Calculated mean nearest-neighbour distance, density and formation energy are given for 12 crystals of space group Pmm2. The calculations were done with MACE-MPA-0 in MACE. No calculation gives the mean atomic mass. It is read from the formula.

```
crystal,mean nearest-neighbour distance (Å),density (g/cm³),formation energy (eV/atom),mean atomic mass (u)
YGaIn2Sb4,2.993,6.61,-0.1896,109
MnFe2Ni6Pt3,2.557,12.11,-0.1996,92
ZrHfSe2O2,2.252,6.25,-2.1835,77
Zn3In2Ni3,2.557,8.50,-0.0476,75
ZrCu6Mo,2.596,8.59,0.0715,71
Ba2SrHf3O9,2.254,7.88,-3.5255,69
Al4Ni2IrRu,2.520,8.35,-0.7510,65
Ti2NbCo8Cu,2.468,8.09,-0.1719,60
Ba3CdSn4O12,2.188,6.95,-2.0844,60
Sr2HfTiO6,2.101,6.17,-3.4002,50
Sr2ZrNbO6,2.188,5.31,-3.1151,46
ZrTi2NbSi8,2.529,4.63,-0.5500,42
```

Of all entries, the formation energy of ZrCu6Mo is highest (0.0715 eV/atom). That of Ba2SrHf3O9 is lowest (-3.5255 eV/atom). In most cases, a higher formation energy goes with a larger mean nearest-neighbour distance. Exceptions may occur. Ba3CdSn4O12 is an exception. Its formation energy is higher than that of Ba2SrHf3O9 (-2.0844 eV/atom against -3.5255 eV/atom). Yet its mean nearest-neighbour distance, 2.188 Å, is smaller than that of Ba2SrHf3O9, 2.254 Å.